Formation energy and density of crystals of space group Pm

The table lists the formation energy and density of 7 crystals of space group Pm. All values were calculated with PBE in CP2K.

```
crystal      formation energy (eV/atom)  density (g/cm³)
ZrHfTi2O8                       −3.2167             3.59
Sc3BiTe4Se2                     −1.0581             5.34
Cd4Te2SeS                       −0.5313             5.26
Pd3PtSi2Ge2                     −0.4857             9.25
Co3PdSi3Ge                      −0.3785             7.04
Ta2W2Si7Ge                      −0.3287             9.62
AlGaBi4Sb6                       0.0496             6.89
```

AlGaBi4Sb6 has the highest formation energy in the table, 0.0496 eV/atom. The lowest formation energy belongs to ZrHfTi2O8, with −3.2167 eV/atom. As a rule, the density is higher in the crystals whose formation energy is higher. The rule is not strict. Compare AlGaBi4Sb6 and Pd3PtSi2Ge2. The formation energy is higher for AlGaBi4Sb6, 0.0496 eV/atom against −0.4857 eV/atom. Still, the density of AlGaBi4Sb6 is lower, 6.89 g/cm³ against 9.25 g/cm³.